Below are 7 crystals of space group P-4m2 that contain selenium, each with its mean nearest-neighbour distance, density and minimum direct gap as calculated with LDA in SIESTA 5.4.2.

```
crystal	mean nearest-neighbour distance (Å)	density (g/cm³)	minimum direct gap (eV)
ZrHfSe4	2.65	7.1	0.3
Al3AgAs2Se2	2.45	4.4	1.1
MgHgSe2	2.58	5.9	0.7
Cd2TeSe	2.67	5.9	0.5
ZnCdSe2	2.49	5.6	0.8
MgCdSe2	2.57	4.6	1.5
LiInSe2	2.50	4.7	1.2
```

Crystals with a larger mean nearest-neighbour distance mostly have a higher density too. MgCdSe2 and ZnCdSe2 go against this. MgCdSe2 has the larger mean nearest-neighbour distance, 2.57 Å to 2.49 Å, while its density of 4.6 g/cm³ is lower than the 5.6 g/cm³ of ZnCdSe2. The mean nearest-neighbour distance ranges from 2.45 Å for Al3AgAs2Se2 up to 2.67 Å for Cd2TeSe.